### Crystals of three elements compared by band gap and mean nearest-neighbour distance

Here we look at 12 crystals of three elements. For each one, the band gap and mean nearest-neighbour distance were computed with HSE06, using the unnamed code, and the results are collected in the table.

| crystal | structure | band gap (eV) | mean nearest-neighbour distance (Å) |
|---|---|---|---|
| Lu4Se3S | Pm-3m | 0.0 | 2.782 |
| ThPt2Si2 | Fmmm | 0.0 | 2.590 |
| GaAlAs2 | P3m1 | 1.6 | 2.458 |
| SrCaF4 | P4/nmm | 9.0 | 2.431 |
| ZrNi2Si2 | I4/mmm | 0.0 | 2.375 |
| Zr4C3N | Pm-3m | 0.0 | 2.329 |
| BaSnO3 | cubic perovskite | 2.6 | 2.231 |
| NbMoN2 | P-31m | 0.0 | 2.183 |
| SrTaO3 | I4/mcm | 0.0 | 2.165 |
| TiCr3N4 | Pm-3m | 0.0 | 2.086 |
| Zn2CdO3 | Cmc2_1 | 1.9 | 2.013 |
| ZrTiO4 | Pmma | 3.4 | 2.004 |

The mean nearest-neighbour distance and the band gap do not follow each other in any clear way across these crystals. For GaAlAs2, the mean nearest-neighbour distance is 2.458 Å and the band gap is 1.6 eV. For SrCaF4, the mean nearest-neighbour distance is 2.431 Å, close to that of GaAlAs2, but the band gap is 9.0 eV. The largest mean nearest-neighbour distance belongs to Lu4Se3S (2.782 Å), the smallest to ZrTiO4 (2.004 Å).